Minimum direct gaps in crystals that contain hafnium, computed values

Calculated values only: minimum direct gaps of 9 crystals that contain hafnium, obtained with ABINIT at the PBEsol level. The crystal structures were relaxed beforehand with PBE. Mean atomic mass follows from the chemical formula alone and is given for comparison.

\begin{tabular}{lrr}
\hline
crystal & mean atomic mass (u) & minimum direct gap (eV) \\
\hline
HfTiPb2O6 (Amm2) & 73.68 & 2.742 \\
HfO2 (fluorite) & 70.16 & 3.705 \\
HfO2 (rutile) & 70.16 & 3.847 \\
ZrHf3O8 (P-42m) & 62.89 & 4.426 \\
HfTiO4 (P-4m2) & 48.39 & 2.377 \\
HfTiO4 (I-4m2) & 48.39 & 2.490 \\
HfTiO4 (Pmmn) & 48.39 & 2.243 \\
HfSiO4 (I4\_1/a) & 45.10 & 4.930 \\
Zr2HfTiO8 (P-42m) & 44.73 & 3.347 \\
\hline
\end{tabular}

No clear relation between minimum direct gap and mean atomic mass shows up in this table. Between HfTiO4 (Pmmn) (2.243 eV) and HfSiO4 (4.930 eV) lies the whole spread of minimum direct gap in this table. Averaged over the 5 crystals that contain titanium, the minimum direct gap is 2.640 eV, against 4.227 eV for the rest.